We calculated the maximum shift of a host atom and outward shift of the neighbours of 12 selenium vacancies with rVV10, using the unnamed plane-wave code, and collected the results in the table below.

\begin{tabular}{lrrrr}
\hline
crystal & crystal structure & defect & max. shift of a host atom (Å) & mean outward shift of neighbours (Å) \\
\hline
Al2Se5 & C2/m & Se vacancy (1-fold site), cell of 41 atoms & 0.8 & -0.26 \\
Ta2MoTe2Se4 & P3m1 & Se vacancy (site 1 of 4), cell of 35 atoms & 0.6 & 0.24 \\
PtSn3Se8 & P-3m1 & Se vacancy (site 4 of 4), cell of 35 atoms & 0.6 & 0.08 \\
Hf3TaSe6S2 & P2/m & Se vacancy (next to 1 Hf and 2 Ta), cell of 35 atoms & 0.5 & 0.42 \\
Ge8Te3Se3S2 & Pm & Se vacancy (site 2 of 3), cell of 31 atoms & 0.5 & -0.39 \\
TiSnSe4 & P3m1 & Se vacancy (site 3 of 4), cell of 23 atoms & 0.2 & 0.02 \\
Bi4Te3Se3 & R3m & Se vacancy (site 1 of 3), cell of 29 atoms & 0.2 & -0.10 \\
GeSb2Te3Se & R3m & Se vacancy, −1.5\% biaxial strain in the (0001) plane, cell of 27 atoms & 0.2 & -0.07 \\
Zr2TiSe4S2 & P3m1 & Se vacancy (site 1 of 4), cell of 35 atoms & 0.1 & 0.03 \\
NbWSe4 & P-6m2 & Se vacancy (next to 3 W), cell of 23 atoms & 0.1 & -0.07 \\
Zr3Te2Se4 & P3m1 & Se vacancy (site 3 of 4), cell of 35 atoms & 0.1 & 0.07 \\
WMoSe3S & Pmn2\_1 & Se vacancy (site 3 of 3), cell of 23 atoms & 0.1 & -0.06 \\
\hline
\end{tabular}

Within this set of crystals, the outward shift of the neighbours showed no clear dependence on the maximum shift of a host atom. The extremes of the outward shift of the neighbours were 0.42 Å for the Se vacancy in Hf3TaSe6S2 and -0.39 Å for the Se vacancy in Ge8Te3Se3S2.